# Calculated density, volume per atom and density of states near the Fermi level of crystals that contain silicon

The 13 crystals that contain silicon in the table were treated with PBEsol in GPAW, and their density, volume per atom and density of states near the Fermi level are given as calculated.

| crystal | density (g/cm³) | volume per atom (Å³) | DOS within 0.2 eV of the Fermi level (states/eV per atom) |
|---|---|---|---|
| Ru2SiGe (Pmn2_1) | 9.05 | 13.9 | 0.70 |
| Ni4SiGe (P-6m2) | 8.39 | 11.1 | 0.58 |
| ZrTa2Si3 (P-3m1) | 8.53 | 17.4 | 0.56 |
| NbMoSiC (Pmm2) | 7.14 | 13.3 | 0.47 |
| Hf2SiGe (C2/m) | 10.72 | 17.7 | 0.43 |
| ZrNi2PtSi4 (Pm) | 7.63 | 14.0 | 0.37 |
| Nb3Si4As2 (C222) | 6.69 | 14.9 | 0.33 |
| VW2Si6 (Fmmm) | 8.22 | 13.2 | 0.32 |
| ZrHfMoSi6 (P2) | 6.55 | 15.1 | 0.25 |
| PdPtSi2 (P2_1/m) | 10.05 | 14.8 | 0.25 |
| HfSi2 (Cmcm) | 8.13 | 16.0 | 0.23 |
| TaSi3C4 (Pm) | 4.20 | 15.5 | 0.23 |
| W3Si5Ge (Cm) | 10.33 | 13.7 | 0.10 |

The smallest volume per atom, 11.1 Å³, belongs to Ni4SiGe, and the largest, 17.7 Å³, to Hf2SiGe. The density of states near the Fermi level and the volume per atom show no clear relation in this table. Splitting the table into the 3 crystals that contain hafnium and the rest gives a mean volume per atom of 16.3 Å³ for the first group and 14.2 Å³ for the second.